This table gives calculated values of the formation energy, maximum atomic spin moment, mean nearest-neighbour distance and density for 7 crystals of space group P-3m1, with every calculation done in CP2K at the PBE level.

| crystal | formation energy (eV/atom) | max. spin moment of an atom (μB) | mean nearest-neighbour distance (Å) | density (g/cm³) |
|---|---|---|---|---|
| CoRh | 0.0737 | 1.83 | 2.5451 | 10.504 |
| HfCrN2 | −1.0076 | 2.69 | 2.1803 | 10.046 |
| Ni2Ag3 | 0.3726 | 0.22 | 2.5763 | 8.779 |
| TiAl2Co3 | −0.5903 | 0.44 | 2.4907 | 6.415 |
| LuScMn2O6 | −2.6658 | 3.95 | 1.9815 | 5.957 |
| Sr2MnSnO6 | −2.0595 | 2.91 | 2.0924 | 4.974 |
| YScMn2O6 | −2.6709 | 3.95 | 1.9831 | 4.678 |

Crystals with a larger maximum atomic spin moment tend to have a smaller mean nearest-neighbour distance, although this is a general tendency and not a strict rule. CoRh does not follow this trend, however: its maximum atomic spin moment is larger than that of TiAl2Co3 (1.83 μB against 0.44 μB), yet its mean nearest-neighbour distance, 2.5451 Å, is larger than the 2.4907 Å of TiAl2Co3. Taking only the 3 crystals that contain oxygen, the mean maximum atomic spin moment is 3.60 μB, while for the remaining crystals it is 1.29 μB.